# Crystals of space group P6_3/mmc that contain nitrogen: elastic constant C33, elastic constant C11 and lattice parameter a

This brief covers 15 crystals of space group P6_3/mmc that contain nitrogen. For each, it gives elastic constant C33, elastic constant C11 and lattice parameter a. The values come from PBEsol calculations run in the unnamed plane-wave code.

```
crystal  C33 (GPa)  C11 (GPa)   a (Å)
Ti3InN2        310      348.2  3.0342
V2AlN          358      356.7  2.8481
MoN            812      653.0  2.8310
Zr2TiN         253      256.8  3.1725
ScTi2N         229      249.3  3.0173
V2InN          287      282.7  2.9899
WN             823      706.0  2.8315
CdWN2          284      475.9  2.9465
Zr2RuN         386      339.2  3.1694
YNbN2          521      458.4  3.1637
LuTaN2         547      528.6  3.1150
Ti3GaN2        335      364.5  2.9825
MgWN2          540      608.8  2.9025
NbMoN2         809      623.4  2.8812
Hf2AlN         274      314.0  3.1670
```

The elastic constant C33 and the elastic constant C11 tend to rise together. Crystals with a higher elastic constant C33 mostly have a higher elastic constant C11. Not every pair fits. For Zr2RuN, the elastic constant C33 is 386 GPa, higher than the 284 GPa of CdWN2. Its elastic constant C11 of 339.2 GPa is lower than the 475.9 GPa of CdWN2.